Calculated change in volume per atom and distance to the site's neighbours: point defects in crystals that contain germanium

Here we have 6 point defects in crystals that contain germanium, and for each one the table lists the change in volume per atom and distance to the site's neighbours, all calculated with CHGNet 0.3.0+D3(BJ) in the chgnet package.

\begin{tabular}{lrrrr}
\hline
crystal & crystal structure & defect & change in volume (\%) & mean distance to neighbours (Å) \\
\hline
Cu2HgGeS4 & I-42m & Ag-doped, cell of 32 atoms & 1.766 & 2.487 \\
SiGe2Sn3N8 & C2/m & Ga-doped, cell of 28 atoms & -2.786 & 2.061 \\
Ge3N4 & Fd-3m & 12.5\% C & 1.748 & 1.983 \\
Zn3Si2GeN6 & P31m & Ga-doped, cell of 36 atoms & 0.856 & 1.978 \\
Ge3Sn3N8 & Pm & Al-doped, cell of 28 atoms & -0.680 & 1.883 \\
Si3Ge3N8 & P-6 & B-doped, cell of 28 atoms & -3.904 & 1.601 \\
\hline
\end{tabular}

On the whole, distance to the site's neighbours and change in volume per atom go up together, in the sense that crystals whose distance to the site's neighbours is larger mostly have a larger change in volume per atom. Take Ga-doped SiGe2Sn3N8 and Ga-doped Zn3Si2GeN6, though. The distance to the site's neighbours of Ga-doped SiGe2Sn3N8 is larger, 2.061 Å to 1.978 Å, but its change in volume per atom, at -2.786 %, is smaller than the 0.856 % of Ga-doped Zn3Si2GeN6. Averaging the change in volume per atom over the 3 crystals that contain silicon gives -1.945 %. Over the others it gives 0.945 %.